**Films with (10-10) faces, calculated surface energy and maximum atomic spin moment**

We calculated surface energy and maximum atomic spin moment for 10 films with (10-10) faces with PBEsol, using GPAW. The table gives the results.

```
crystal            crystal structure    film  surface energy (J/m²)  max. spin moment of an atom (μB)
CoNi(10-10)                     R-3m   4.9 Å                  2.819                               1.9
CoRh(10-10)                     R-3m   5.3 Å                  2.613                               1.9
CoPt(10-10)                     R-3m   6.2 Å                  2.285                               2.0
CoCu(10-10)                NiAs type   4.3 Å                  2.056                               1.7
VPtSi(10-10)                P6_3/mmc  14.6 Å                  1.878                               0.0
NbMnP2(10-10)                  P-3m1  11.3 Å                  1.780                               2.4
CoAg(10-10)                     R-3m   6.2 Å                  1.309                               1.8
MnCrTe2(10-10)                 P-3m1  10.6 Å                  0.617                               3.7
K2RhF6(10-10)                  P-3m1  14.8 Å                  0.199                               0.7
Cs2ScCoBr6(10-10)              P-3m1  13.1 Å                  0.100                               1.8
```

MnCrTe2(10-10) has the largest maximum atomic spin moment in the table, 3.7 μB. The smallest maximum atomic spin moment, 0.0 μB, belongs to VPtSi(10-10). No clear link between the surface energy and the maximum atomic spin moment appears here.